Crystals that contain sodium: elastic constant C11, elastic constant C13 and minimum direct gap

The following table contains the elastic constant C11, elastic constant C13 and minimum direct gap of 9 crystals that contain sodium. All values are calculated, using r2SCAN in the unnamed code.

| crystal | C11 (GPa) | C13 (GPa) | minimum direct gap (eV) |
|---|---|---|---|
| Na4LiBr5 (I4/mmm) | 40.66 | 11 | 5.013 |
| NaAgTe (P4/nmm) | 62.41 | 23 | 0.964 |
| Na4LiH5 (I4/mmm) | 58.14 | 13 | 4.489 |
| Na2TaNbO6 (P4/mmm) | 463.26 | 78 | 2.496 |
| KNa2AuO2 (I4mm) | 77.42 | 37 | 2.705 |
| NaCoO2 (R-3m) | 364.43 | 77 | 1.875 |
| Na2Se (P6_3/mmc) | 51.04 | 14 | 1.869 |
| NaMgBi (P4/nmm) | 62.72 | 14 | 0.751 |
| NaMgSb (P4/nmm) | 68.84 | 16 | 1.641 |

No clear relation between the minimum direct gap and the elastic constant C13 is apparent in this table. Of the crystals in the table, Na4LiBr5 has the largest minimum direct gap (5.013 eV) and NaMgBi the smallest (0.751 eV).